Notes on densities of states near the Fermi level in crystals of space group P4/nmm

Calculated densities of states near the Fermi level for 9 crystals of space group P4/nmm (optB88-vdW, SIESTA). The crystal structures used here come from relaxations done with PBEsol. Unlike the other columns, the mean atomic mass follows from the formula alone.

```
crystal   DOS within 0.2 eV of the Fermi level (states/eV per atom)  mean atomic mass (u)
CaGeBN                                                        0.164                 34.38
TiPdSi                                                        0.724                 60.79
ZrCuSiAs                                                      0.170                 64.44
PdSiGe                                                        0.464                 69.05
TiPtSiP                                                       0.475                 75.50
CoPdGe                                                        1.004                 79.33
ZrPtSiP                                                       0.429                 86.34
NbPtSiP                                                       0.379                 86.76
HfPtSiP                                                       0.430                108.16
```

Between the density of states near the Fermi level and the mean atomic mass there is no clear connection in this set. For the 3 entries that contain palladium, the mean density of states near the Fermi level comes to 0.731 states/eV per atom, against 0.341 states/eV per atom for the others.